Each row is one of 6 crystals of space group P3m1 that contain selenium, with its longitudinal speed of sound, volume per atom and elastic constant C33 as calculated with LDA in VASP.

| crystal | longitudinal speed of sound (km/s) | volume per atom (Å³) | C33 (GPa) |
|---|---|---|---|
| CdHgTeSe | 3.1 | 30.58 | 84.16 |
| Pb3TeSeS | 3.4 | 28.31 | 77.92 |
| Cd2TeSe | 3.5 | 30.17 | 82.91 |
| Cd6TeSe3S2 | 3.7 | 27.11 | 91.06 |
| Zn2TeSe | 4.1 | 24.37 | 122.27 |
| MgZnSe2 | 4.5 | 23.52 | 104.79 |

On the whole, longitudinal speed of sound and volume per atom pull in opposite directions, in the sense that crystals whose longitudinal speed of sound is higher mostly have a smaller volume per atom. Not every pair fits. With 3.5 km/s, Cd2TeSe has a higher longitudinal speed of sound than Pb3TeSeS (3.4 km/s), and still its volume per atom of 30.17 Å³ is larger than that of Pb3TeSeS, 28.31 Å³. If we look down the volume per atom column, CdHgTeSe has the largest volume per atom, 30.58 Å³, while MgZnSe2 has the smallest volume per atom, 23.52 Å³.